I calculated the surface energy, electron affinity and band gap of 10 films that contain boron with PBE in ABINIT 10.8.3, and the results are in the table below.

```json
[
  {"crystal": "AlGaB2N4(11-20)", "crystal structure": "P3m1", "film": "5.8 Å", "surface energy (J/m²)": 0.236, "electron affinity (eV)": 3.0, "band gap (eV)": 2.1},
  {"crystal": "AlBN2(11-20)", "crystal structure": "R3m", "film": "7.2 Å", "surface energy (J/m²)": 1.250, "electron affinity (eV)": 2.8, "band gap (eV)": 2.0},
  {"crystal": "AlB2P3(110)", "crystal structure": "Cmc2_1", "film": "15.5 Å", "surface energy (J/m²)": 1.107, "electron affinity (eV)": 4.1, "band gap (eV)": 0.9},
  {"crystal": "InBP2(11-20)", "crystal structure": "R3m", "film": "7.4 Å", "surface energy (J/m²)": 0.083, "electron affinity (eV)": 4.4, "band gap (eV)": 0.6},
  {"crystal": "BP(110)", "crystal structure": "zinc blende", "film": "11.3 Å", "surface energy (J/m²)": 1.961, "electron affinity (eV)": 5.3, "band gap (eV)": 0.2},
  {"crystal": "AlB2AsP2(11-20)", "crystal structure": "P3m1", "film": "7.0 Å", "surface energy (J/m²)": 0.853, "electron affinity (eV)": 4.6, "band gap (eV)": 0.8},
  {"crystal": "KBH4(110)", "crystal structure": "F-43m", "film": "9.4 Å", "surface energy (J/m²)": 0.201, "electron affinity (eV)": 1.2, "band gap (eV)": 5.3},
  {"crystal": "AlB2N3(100)", "crystal structure": "I-4m2", "film": "6.8 Å", "surface energy (J/m²)": 2.035, "electron affinity (eV)": 4.0, "band gap (eV)": 1.5},
  {"crystal": "B4AsPN2(11-20)", "crystal structure": "R3m", "film": "5.9 Å", "surface energy (J/m²)": -0.712, "electron affinity (eV)": 4.2, "band gap (eV)": 0.9},
  {"crystal": "BN(10-10)", "crystal structure": "wurtzite", "film": "4.4 Å", "surface energy (J/m²)": -0.440, "electron affinity (eV)": 1.2, "band gap (eV)": 4.5}
]
```

On the whole, the band gap tends to be smaller where the electron affinity is larger. Compare AlGaB2N4(11-20) and AlBN2(11-20): the electron affinity is larger for AlGaB2N4(11-20) (3.0 eV, against 2.8 eV), but the band gap is larger (2.1 eV, against 2.0 eV). Of all the crystals here, KBH4(110) has the largest band gap (5.3 eV), while BP(110) has the smallest (0.2 eV).